## Table of density, formation energy and mean nearest-neighbour distance for crystals of space group I-42m

The table below lists the density, formation energy and mean nearest-neighbour distance of 12 crystals of space group I-42m, which we calculate with PET-MAD-S 1.6 in UPET 0.3.1. The mean atomic mass needs no calculation, since the formula fixes it.

```json
[
  {"crystal": "Al2GaAsN4", "mean atomic mass (u)": 31.8, "density (g/cm³)": 4.6, "formation energy (eV/atom)": -0.5803, "mean nearest-neighbour distance (Å)": 1.94},
  {"crystal": "Zn2AlCuS4", "mean atomic mass (u)": 43.7, "density (g/cm³)": 3.8, "formation energy (eV/atom)": -1.0074, "mean nearest-neighbour distance (Å)": 2.29},
  {"crystal": "Zn2GaCuS4", "mean atomic mass (u)": 49.0, "density (g/cm³)": 4.3, "formation energy (eV/atom)": -0.8777, "mean nearest-neighbour distance (Å)": 2.30},
  {"crystal": "Zn2InCuS4", "mean atomic mass (u)": 54.7, "density (g/cm³)": 4.5, "formation energy (eV/atom)": -0.8372, "mean nearest-neighbour distance (Å)": 2.34},
  {"crystal": "Cu2ZnSnS4", "mean atomic mass (u)": 54.9, "density (g/cm³)": 4.6, "formation energy (eV/atom)": -0.6020, "mean nearest-neighbour distance (Å)": 2.32},
  {"crystal": "AlGa6InAs8", "mean atomic mass (u)": 72.5, "density (g/cm³)": 5.1, "formation energy (eV/atom)": -0.4489, "mean nearest-neighbour distance (Å)": 2.47},
  {"crystal": "CdCu2GeSe4", "mean atomic mass (u)": 78.5, "density (g/cm³)": 5.6, "formation energy (eV/atom)": -0.4173, "mean nearest-neighbour distance (Å)": 2.44},
  {"crystal": "CdCu2SnSe4", "mean atomic mass (u)": 84.3, "density (g/cm³)": 5.7, "formation energy (eV/atom)": -0.4547, "mean nearest-neighbour distance (Å)": 2.47},
  {"crystal": "Zn4Te3Se", "mean atomic mass (u)": 90.4, "density (g/cm³)": 5.6, "formation energy (eV/atom)": -0.6535, "mean nearest-neighbour distance (Å)": 2.54},
  {"crystal": "MgZn3Te4", "mean atomic mass (u)": 91.4, "density (g/cm³)": 5.1, "formation energy (eV/atom)": -0.7081, "mean nearest-neighbour distance (Å)": 2.67},
  {"crystal": "GaInTl2Se4", "mean atomic mass (u)": 113.6, "density (g/cm³)": 6.8, "formation energy (eV/atom)": -0.6869, "mean nearest-neighbour distance (Å)": 2.69},
  {"crystal": "Tl2CdGeTe4", "mean atomic mass (u)": 138.0, "density (g/cm³)": 7.0, "formation energy (eV/atom)": -0.3707, "mean nearest-neighbour distance (Å)": 2.88}
]
```

Most crystals that have a higher mean atomic mass also show a larger mean nearest-neighbour distance. Compare Cu2ZnSnS4 with Zn2InCuS4: Cu2ZnSnS4 has the higher mean atomic mass, 54.9 u against 54.7 u, while its mean nearest-neighbour distance of 2.32 Å is smaller than the 2.34 Å of Zn2InCuS4.